### Results for point defects in crystals that contain molybdenum: change in volume per atom and density of states near the Fermi level

For this sheet I ran PBEsol calculations in VASP 6.6.1 on 17 point defects in crystals that contain molybdenum. The table gives the resulting change in volume per atom and density of states near the Fermi level.

| crystal | crystal structure | defect | change in volume (%) | DOS within 0.4 eV of the Fermi level (states/eV per atom) |
|---|---|---|---|---|
| Al10WMo | P312 | 3.33% Zn | −0.15 | 0.21 |
| Al5CuMo2 | P4/mmm | 5% Hg | 1.21 | 0.22 |
| TiMoN2 | P-3m1 | Nb-doped, cell of 36 atoms | 0.71 | 0.31 |
| TaMoN2 | P3m1 | P-doped, cell of 32 atoms | 2.99 | 0.32 |
| W2Mo2Si5Ge3 | Amm2 | 25% Sn | 4.42 | 0.36 |
| NbMoN2 | P-6m2 | In-doped, cell of 36 atoms | 1.40 | 0.39 |
| MoN | P6_3mc | 4.17% Se | 2.82 | 0.41 |
| Ta2WMoP4 | Cm | 25% As | 2.69 | 0.42 |
| WMo3N4 | P-3m1 | Ru-doped, cell of 32 atoms | −0.08 | 0.43 |
| Hf2MoSiC4 | P3m1 | Ti-doped, cell of 32 atoms | −2.26 | 0.47 |
| MoSiC2 | P3m1 | 4.17% P | 1.78 | 0.48 |
| Ti2NbMoSi4 | Pmm2 | Mn-doped, cell of 32 atoms | −0.66 | 0.56 |
| Ti2MoCN2 | P-6m2 | P-doped, cell of 24 atoms | 4.57 | 0.57 |
| Mo2C | Pbcn | 25% Si | 8.67 | 0.61 |
| MoSi | P2_13 | 6.25% Bi | 2.58 | 0.64 |
| TaMo | Cmmm | 6.25% Nb | 0.48 | 0.74 |
| Mo2AlN | P6_3/mmc | 12.5% P | 3.05 | 0.79 |

In this table Mo2AlN with 12.5% P has the highest density of states near the Fermi level, 0.79 states/eV per atom, and Al10WMo with 3.33% Zn the lowest, 0.21 states/eV per atom. Knowing the density of states near the Fermi level of a crystal in this table tells me little about its change in volume per atom.